# Longitudinal speed of sound and transverse speed of sound of crystals of space group Pmm2

The table below lists the longitudinal speed of sound and transverse speed of sound of 12 crystals of space group Pmm2, calculated with EAM in LAMMPS.

```
crystal	longitudinal speed of sound (km/s)	transverse speed of sound (km/s)
CoCu5AgPt	3.9	1.8
Ni2AgAu	3.9	1.7
TiCu6W	4.0	2.0
Fe3CoNi4Pt4	4.3	1.9
Co4NiCu5Pt2	4.5	2.2
FeCo2Pt	4.5	1.8
Co4Ni2Cu5Pt	4.8	2.4
FeCoNiPd	4.9	2.3
FeCo2Pd	4.9	2.2
Co5Cu3	5.2	2.7
FeCo2Ni	5.3	2.6
Fe3Co2Ni7	5.3	2.8
```

The transverse speed of sound and the longitudinal speed of sound move largely in step, and a higher longitudinal speed of sound is found mostly among the crystals whose transverse speed of sound is higher. Not every pair follows it, however. For TiCu6W the transverse speed of sound is 2.0 km/s and for FeCo2Pt it is 1.8 km/s, so TiCu6W has the higher transverse speed of sound, but its longitudinal speed of sound of 4.0 km/s is lower than the 4.5 km/s found for FeCo2Pt. Of the crystals in the table, Fe3Co2Ni7 has the highest transverse speed of sound, at 2.8 km/s, and Ni2AgAu has the lowest, at 1.7 km/s.